With PET-OMat-S in UPET, we calculate the formation energy, density and mean nearest-neighbour distance of 6 crystals that contain scandium and list them below.

```
crystal	structure	formation energy (eV/atom)	density (g/cm³)	mean nearest-neighbour distance (Å)
ScOs2	P6_3/mmc	-0.3928	14.0	2.715
ScGeBiTe4	Cmme	-0.4221	6.2	2.963
Sc6GaTe2	P-62m	-0.7160	4.8	2.894
NaSc3HgSbAs3	R3m	-0.4637	4.5	2.731
ScInS3	Cm	-1.1686	3.8	2.528
Sc2BeP2Te	P-6m2	-0.8012	3.3	2.372
```

Of all entries, ScOs2 shows the highest formation energy (−0.3928 eV/atom), while ScInS3 shows the lowest formation energy (−1.1686 eV/atom). Where the density is higher, the formation energy tends to be higher too. The tendency fails for Sc6GaTe2 against NaSc3HgSbAs3: the density of Sc6GaTe2 is higher (4.8 g/cm³ versus 4.5 g/cm³), and still its formation energy is lower (−0.7160 eV/atom versus −0.4637 eV/atom).